## Volume per atom and formation energy of crystals of space group Pnma that contain germanium

Table of volume per atom and formation energy for 8 crystals of space group Pnma that contain germanium. The calculations were done in VASP with PBE. Mean atomic mass comes straight from the formula, not from the calculations.

| crystal | mean atomic mass (u) | volume per atom (Å³) | formation energy (eV/atom) |
|---|---|---|---|
| PtGe | 133.9 | 16.9 | -0.476 |
| BaCoGe2 | 85.4 | 23.8 | -0.411 |
| DyMnGe | 96.7 | 19.3 | -0.530 |
| PdGe | 89.5 | 16.6 | -0.449 |
| NiGe | 65.7 | 13.7 | -0.309 |
| TbCoGe | 96.8 | 17.6 | -0.648 |
| HoVGe | 96.2 | 19.6 | -0.499 |
| LiTaGeO5 | 42.6 | 12.6 | -2.333 |

The formation energy runs from -2.333 eV/atom for LiTaGeO5 up to -0.309 eV/atom for NiGe. We see no clear connection between mean atomic mass and formation energy for these crystals.